Below are 7 crystals of space group R3 with their effective electron mass and lattice parameter a. The values come from r2SCAN+rVV10 calculations run in VASP.

| crystal | electron mass (mₑ) | a (Å) |
|---|---|---|
| Mg2TiSiO6 | 2.45 | 4.909 |
| Al5BN6 | 0.35 | 5.229 |
| In5BN6 | 0.06 | 5.853 |
| Ni2P2Se3S3 | 1.39 | 5.975 |
| NiIClO8 | 0.77 | 4.917 |
| Mn2P2Se3S3 | 0.93 | 6.198 |
| NbSn2BiO6 | 1.06 | 5.551 |

Between the effective electron mass and the lattice parameter a, this table shows no clear connection. The effective electron mass is largest for Mg2TiSiO6, at 2.45 mₑ, and smallest for In5BN6, at 0.06 mₑ. Of the crystals listed, 3 contain oxygen. Their mean effective electron mass is 1.43 mₑ, while the remaining crystals average 0.68 mₑ.

Such calculations leave open whether every one of these crystals can be made. Some of them exist only on paper.